We calculated the volume per atom, transverse speed of sound and shear modulus of 6 crystals of space group I4/mmm that contain silicon with PET-MAD-S 1.6, using UPET, and collected the results in the table below.

| crystal | volume per atom (Å³) | transverse speed of sound (km/s) | shear modulus (GPa) |
|---|---|---|---|
| YFe2Si2 | 14.738 | 3.574 | 73.91 |
| Ti4AlSi3 | 14.728 | 2.996 | 38.30 |
| YPd2Si2 | 16.923 | 2.845 | 56.84 |
| YNi2Si2 | 14.781 | 3.516 | 72.89 |
| NaLi2Si | 17.110 | 3.783 | 22.55 |
| WSi2 | 13.334 | 4.213 | 176.89 |

- By volume per atom, NaLi2Si comes out on top with 17.110 Å³ and WSi2 at the bottom with 13.334 Å³.
- As a rule, a higher shear modulus comes with a smaller volume per atom here, with some exceptions.
- YNi2Si2 and Ti4AlSi3 are an exception. YNi2Si2 has a higher shear modulus than Ti4AlSi3 (72.89 GPa and 38.30 GPa), but a larger volume per atom (14.781 Å³ and 14.728 Å³).